## Computed maximum zone-centre phonon frequency without LO shift, volume per atom and minimum optical phonon frequency for crystals of space group P4/mmm

For 6 crystals of space group P4/mmm I computed the maximum zone-centre phonon frequency without LO shift, volume per atom and minimum optical phonon frequency with PET-OMat-S. The calculations were carried out in UPET 0.3.1, and the table summarizes the results.

| crystal | max. phonon at Γ, no LO shift (cm⁻¹) | volume per atom (Å³) | min. optical phonon at Γ (cm⁻¹) |
|---|---|---|---|
| HfGeN2 | 502.2 | 11.9 | −214 |
| TiNbAl6 | 350.4 | 15.9 | 147 |
| Al3AuRu2 | 405.9 | 14.4 | 72 |
| TaGa | 218.0 | 16.7 | 112 |
| AlCuMo2 | 335.6 | 14.6 | 117 |
| RbYMo2O6 | 729.5 | 13.2 | −119 |

In this set, the volume per atom is largest for TaGa and smallest for HfGeN2, at 16.7 Å³ and 11.9 Å³ respectively. On the whole, the maximum zone-centre phonon frequency without LO shift falls as the volume per atom rises: where the volume per atom is larger, the maximum zone-centre phonon frequency without LO shift is mostly lower. I find a departure from this tendency in TiNbAl6 and AlCuMo2. The volume per atom is 15.9 Å³ for TiNbAl6 and 14.6 Å³ for AlCuMo2, so it is larger for TiNbAl6, yet the maximum zone-centre phonon frequency without LO shift of TiNbAl6, 350.4 cm⁻¹, is higher than the 335.6 cm⁻¹ of AlCuMo2.

When reading the phonon frequencies in the table, a negative sign should be taken to mean an imaginary frequency. I take such a result to indicate that the structure is not stable as given.